Take 10 crystals of four elements. Their band gaps were worked out with r2SCAN+D3(BJ) in GPAW, and that is what the table shows. The starting point is a set of structures relaxed with PBEsol, a different method from the one behind these results. We didn't calculate the mean atomic mass. You can read it off the chemical formula.

```
crystal       structure  band gap (eV)  mean atomic mass (u)
Al2Cu2Ag2Au3       P3m1          0.000                   110
Hg4TeSeS2          P3m1          0.000                   134
BaSrGa4Te8           C2          0.409                   109
Zn2HgSeS2          P3m1          1.087                    79
Ba2LiBrO6         Fm-3m          1.113                    46
Zn3Cd3Se5S         P3m1          1.360                    80
Cs2InAgCl6        Fm-3m          1.438                    70
LiGa2AgTe4          I-4          1.523                    96
AlGaAsP          Pmc2_1          1.726                    51
Zn2Be2Te3S           Cm          1.753                    70
```

Looking across the table, a larger band gap tends to come with a lower mean atomic mass. Compare LiGa2AgTe4 with Ba2LiBrO6. The band gap is larger for LiGa2AgTe4 (1.523 eV against 1.113 eV), but the mean atomic mass of LiGa2AgTe4 is higher (96 u against 46 u).